Below you'll find the formation energy, mean nearest-neighbour distance and density of 11 crystals that contain germanium. Everything was calculated in SevenNet 0.13.0 at the SevenNet-0 level. The mean atomic mass follows directly from the chemical formula, so no calculation was needed for it.

```
crystal            formation energy (eV/atom)  mean atomic mass (u)  mean nearest-neighbour distance (Å)  density (g/cm³)
Zr2SiGeO8 (Pm)                         −2.634                 34.26                                 1.92              5.2
Ir2SiGe (Heusler)                      −0.191                121.29                                 2.65             14.0
GeC (rock salt)                         1.203                 42.32                                 2.19              6.7
BaGeCO (P3m1)                          −0.598                 59.49                                 2.08              5.6
W2Si3Ge (Cmmm)                         −0.292                 87.43                                 2.64             10.2
TiGe3O8 (Immm)                         −1.984                 32.81                                 1.91              5.4
Si2GeSnO8 (Immm)                       −2.065                 31.29                                 1.84              5.4
Mg2GeSnO6 (C2/m)                       −2.006                 33.59                                 2.00              5.4
FeCu2GeS4 (I-42m)                      −0.346                 47.98                                 2.30              4.2
SiGe3O8 (C2)                           −1.951                 31.16                                 1.71              3.3
Zn2GeO4 (I-42d)                        −1.593                 38.20                                 1.84              5.0
```

Of all the crystals listed, GeC comes out with the highest formation energy, 1.203 eV/atom, while Zr2SiGeO8 has the lowest, −2.634 eV/atom. In most cases, a crystal with a higher formation energy also has a higher mean atomic mass. It doesn't hold for SiGe3O8 compared with Zr2SiGeO8. Its formation energy is higher (−1.951 eV/atom against −2.634 eV/atom), yet its mean atomic mass, at 31.16 u, is lower than that of Zr2SiGeO8, at 34.26 u. GeC and BaGeCO don't follow it either: GeC has the higher formation energy, 1.203 eV/atom to −0.598 eV/atom for BaGeCO, but a mean atomic mass of 42.32 u, which is lower than the 59.49 u of BaGeCO. If you split off the 7 crystals that contain oxygen, their average formation energy is −1.833 eV/atom, compared with 0.094 eV/atom for the others. One caveat: whether all of these crystals can be made is not something this kind of calculation shows, and some exist only on paper.